# Table of density, formation energy and maximum zone-centre phonon frequency without LO shift for crystals that contain oxygen

For 9 crystals that contain oxygen, the density, formation energy and maximum zone-centre phonon frequency without LO shift were calculated in MACE with MACE-MPA-0, and the table collects the results. These results did not establish that all the crystals can be made, and some of them exist only on paper.

```
crystal     structure  density (g/cm³)  formation energy (eV/atom)  max. phonon at Γ, no LO shift (cm⁻¹)
Mg2HfSnO6      P4/mmm            5.563                      −2.200                                   849
LuNbPb2O6       Fm-3m            8.855                      −2.397                                   810
LaLuAl2O6        Imm2            7.211                      −3.449                                   730
Ba3Ti2SnO9         Cm            6.267                      −2.921                                   722
LuYSc2O6         Imm2            5.885                      −3.640                                   661
Ru2Pb2O5       P4/mmm            9.223                      −0.905                                   613
BaSrPb2O6        Imm2            7.682                      −1.859                                   606
Na2ZnGeO4        Pmm2            4.685                      −1.601                                   574
In3IO4         P4/mmm            6.616                      −1.274                                   570
```

In this set, the formation energy did not follow the density in any recognisable pattern. Taken as a group, the 3 crystals that contain lead averaged 8.587 g/cm³ in density, the remaining ones 6.038 g/cm³. Ru2Pb2O5 had the highest density, 9.223 g/cm³, and Na2ZnGeO4 the lowest, 4.685 g/cm³.